## Density, density of states near the Fermi level, volume per atom and formation energy across crystals that contain vanadium

I ran PBE calculations in VASP on 10 crystals that contain vanadium, and the table below collects their density, density of states near the Fermi level, volume per atom and formation energy.

<table>
<tr><th>crystal</th><th>density (g/cm³)</th><th>DOS within 0.2 eV of the Fermi level (states/eV per atom)</th><th>volume per atom (Å³)</th><th>formation energy (eV/atom)</th></tr>
<tr><td>NbVWSi6 (I4mm)</td><td>6.6</td><td>0.29</td><td>13.77</td><td>-0.406</td></tr>
<tr><td>TaVMoSi6 (P2)</td><td>6.7</td><td>0.40</td><td>13.72</td><td>-0.457</td></tr>
<tr><td>V5W3Ge (Fmm2)</td><td>11.2</td><td>1.04</td><td>14.46</td><td>-0.038</td></tr>
<tr><td>TiVW (Imma)</td><td>9.7</td><td>1.37</td><td>16.11</td><td>0.012</td></tr>
<tr><td>Nb3VN4 (Pm-3m)</td><td>7.7</td><td>0.56</td><td>10.41</td><td>-0.987</td></tr>
<tr><td>Ta3VC4 (Cmmm)</td><td>12.4</td><td>0.38</td><td>10.75</td><td>-0.584</td></tr>
<tr><td>VMoN2 (P-3m1)</td><td>7.7</td><td>0.49</td><td>9.42</td><td>-0.755</td></tr>
<tr><td>Nb2VCN2 (P-3m1)</td><td>7.4</td><td>0.64</td><td>10.32</td><td>-0.853</td></tr>
<tr><td>V2AlCu (P3m1)</td><td>5.8</td><td>1.05</td><td>13.68</td><td>0.039</td></tr>
<tr><td>VPbAsN (P3m1)</td><td>7.5</td><td>0.51</td><td>19.10</td><td>-0.157</td></tr>
</table>

I find the largest volume per atom for VPbAsN (19.10 Å³) and the smallest for VMoN2 (9.42 Å³). The formation energy and the volume per atom tend to rise together in this table. I note an exception in V2AlCu and VPbAsN. The formation energy is 0.039 eV/atom for V2AlCu and -0.157 eV/atom for VPbAsN, and the volume per atom is 13.68 Å³ and 19.10 Å³, so the volume per atom of V2AlCu is smaller.